## Change in volume per atom, maximum gap near the Fermi level and distance to the site's neighbours across a set of silicon-doped crystals

This section collects the change in volume per atom, maximum gap near the Fermi level and distance to the site's neighbours of 16 silicon-doped crystals. Every value was obtained from r2SCAN calculations carried out in VASP.

```
crystal     crystal structure                      defect  change in volume (%)  max. gap near the Fermi level (eV)  mean distance to neighbours (Å)
C                     diamond  Si-doped, cell of 54 atoms                   3.0                                 4.0                           1.7214
AlGa2InAs4                 Pm  Si-doped, cell of 32 atoms                   0.6                                 0.5                           2.4180
GaInAs2                 P-4m2  Si-doped, cell of 32 atoms                   0.5                                 0.2                           2.4232
AlGa2As3                 P3m1  Si-doped, cell of 36 atoms                   0.4                                 1.0                           2.4241
AlInAs2                  P3m1  Si-doped, cell of 36 atoms                   0.4                                 0.8                           2.4608
Li3AlH6                   R-3  Si-doped, cell of 40 atoms                   0.4                                 3.4                           1.6451
AlGaIn2Sb4              P-4m2  Si-doped, cell of 32 atoms                   0.4                                 0.3                           2.6544
BP                   wurtzite  Si-doped, cell of 36 atoms                   0.3                                 1.0                           2.0141
GaAlAs2                   R3m  Si-doped, cell of 28 atoms                   0.0                                 1.3                           2.3977
InAgSe2                 I-42d  Si-doped, cell of 40 atoms                  -0.9                                 0.4                           2.3266
ZrGeO4                 I4_1/a  Si-doped, cell of 24 atoms                  -1.5                                 4.6                           1.6646
CdTe                 wurtzite  Si-doped, cell of 36 atoms                  -1.5                                 1.0                           2.5846
Al2SbP                    R3m  Si-doped, cell of 28 atoms                  -2.2                                 0.6                           2.4127
SrTiO3       cubic perovskite  Si-doped, cell of 40 atoms                  -2.3                                 2.2                           1.8441
ZrHf3O8                  Amm2  Si-doped, cell of 24 atoms                  -2.6                                 4.4                           1.6901
LiIO3                    P6_3  Si-doped, cell of 30 atoms                  -2.9                                 3.9                           1.5706
```

In these crystals, a larger distance to the site's neighbours generally goes along with a smaller maximum gap near the Fermi level. A counterexample is provided by Si-doped AlGa2As3, whose distance to the site's neighbours of 2.4241 Å is larger than the 2.3266 Å of Si-doped InAgSe2, while its maximum gap near the Fermi level of 1.0 eV is larger than that of Si-doped InAgSe2, which is 0.4 eV. A further exception is found in Si-doped CdTe and Si-doped AlGa2InAs4. With 2.5846 Å, Si-doped CdTe has a larger distance to the site's neighbours than Si-doped AlGa2InAs4, which has 2.4180 Å, but the maximum gap near the Fermi level of Si-doped CdTe, 1.0 eV, is larger than the 0.5 eV of Si-doped AlGa2InAs4. Of the crystals listed, Si-doped ZrGeO4 has the largest maximum gap near the Fermi level (4.6 eV), while the smallest maximum gap near the Fermi level belongs to Si-doped GaInAs2 (0.2 eV). For the 4 crystals that contain oxygen, the maximum gap near the Fermi level averages 3.8 eV. The remaining entries average 1.2 eV.